Calculated shear modulus and volume per atom: crystals of two elements

Calculations with SevenNet-l3i5 in SevenNet 0.13.0 gave shear modulus and volume per atom for 13 crystals of two elements. The table collects the results. No calculation enters the mean atomic mass. It is fixed by the composition.

\begin{tabular}{lrrrr}
\hline
crystal & structure & shear modulus (GPa) & mean atomic mass (u) & volume per atom (Å³) \\
\hline
Te3Se & Im-3m & 9 & 115.44 & 29.8 \\
ZnTe & wurtzite & 18 & 96.49 & 29.7 \\
Li2La & cubic Laves & 3 & 50.93 & 26.2 \\
YP & rock salt & 49 & 59.94 & 22.9 \\
AlP & wurtzite & 41 & 28.98 & 20.9 \\
CuCl & wurtzite & 10 & 49.50 & 19.7 \\
NiAs3 & Im-3 & 34 & 70.86 & 18.4 \\
Ta3Nb & Fm-3m & 17 & 158.94 & 18.3 \\
Pt3Sn & Cu3Au type & 42 & 175.99 & 16.8 \\
WO3 & P6/mmm & 101 & 57.96 & 15.7 \\
SiO2 & P3\_121 & 41 & 20.03 & 13.4 \\
CoRh & Imma & 86 & 80.92 & 12.5 \\
FeCu3 & P4/mmm & 47 & 61.62 & 12.0 \\
\hline
\end{tabular}

The shear modulus ranges from 3 GPa for Li2La to 101 GPa for WO3. The shear modulus and the volume per atom tend to move in opposite directions in this table. Compare YP with Ta3Nb. The shear modulus of YP is higher: 49 GPa against 17 GPa. The volume per atom of YP is larger: 22.9 Å³ against 18.3 Å³.